**Screening of elemental crystals by product of resistivity and mean free path, density, density of states at the Fermi level and Drude plasma energy**

This table brings together the product of resistivity and mean free path, density, density of states at the Fermi level and Drude plasma energy of 8 elemental crystals. The numbers come from calculations with r2SCAN in VASP.

| crystal | structure | resistivity × mean free path (×10⁻¹⁶ Ω m²) | density (g/cm³) | DOS at the Fermi level (states/eV per atom) | Drude plasma energy (eV) |
|---|---|---|---|---|---|
| Al | fcc | 5.38 | 2.84 | 0.36 | 12.34 |
| Rh | fcc | 3.25 | 12.42 | 1.24 | 10.28 |
| Ag | fcc | 8.51 | 10.35 | 0.26 | 9.33 |
| Cu | fcc | 6.60 | 9.21 | 0.28 | 9.29 |
| Au | fcc | 8.53 | 18.63 | 0.27 | 9.12 |
| Ta | bcc | 4.35 | 16.56 | 1.22 | 8.81 |
| Pt | fcc | 3.61 | 21.13 | 1.93 | 8.80 |
| Mo | bcc | 6.27 | 10.16 | 0.54 | 8.63 |

As a rule, though not without exceptions, a crystal with a higher density of states at the Fermi level in this table has a smaller product of resistivity and mean free path. An exception to this trend shows up with Au and Ag. Although Au has the higher density of states at the Fermi level of the two (0.27 states/eV per atom against 0.26 states/eV per atom), its product of resistivity and mean free path is larger, at 8.53 ×10⁻¹⁶ Ω m² against 8.51 ×10⁻¹⁶ Ω m².